### Maximum gap near the Fermi level and maximum atomic spin moment of point defects in crystals that contain oxygen

The maximum gap near the Fermi level and maximum atomic spin moment shown here for 6 point defects in crystals that contain oxygen were not measured but calculated, with r2SCAN+D3(BJ) as implemented in VASP 6.6.1. The calculations used structures that had previously been relaxed with PBE.

```
crystal    crystal structure                                       defect  max. gap near the Fermi level (eV)  max. spin moment of an atom (μB)
Sr3P2O8                 R-3m  Sr vacancy (10-fold site), cell of 51 atoms                                 6.2                               0.2
Zn2GeSnO6                 R3                 Sn vacancy, cell of 39 atoms                                 1.7                               0.4
SiO2                  P3_121                   Ga-doped, cell of 27 atoms                                 5.7                               0.2
GeSn3O8                 Immm   Sn vacancy (site 2 of 2), cell of 23 atoms                                 0.6                               0.5
Mg2GeSnO6                 R3                   Al-doped, cell of 40 atoms                                 3.6                               0.1
MgZnO2                  R-3m                 Mg vacancy, cell of 31 atoms                                 2.6                               0.2
```

The maximum gap near the Fermi level and the maximum atomic spin moment tended to move in opposite directions: where the maximum gap near the Fermi level was larger, the maximum atomic spin moment was usually smaller. This did not hold for the Sr vacancy in Sr3P2O8 and Al-doped Mg2GeSnO6. The maximum gap near the Fermi level of the Sr vacancy in Sr3P2O8, 6.2 eV, exceeded that of Al-doped Mg2GeSnO6, 3.6 eV, but the maximum atomic spin moment of the Sr vacancy in Sr3P2O8 was larger, at 0.2 μB against 0.1 μB. Among these crystals, Al-doped Mg2GeSnO6 had the smallest maximum atomic spin moment (0.1 μB) and the Sn vacancy in GeSn3O8 the largest (0.5 μB).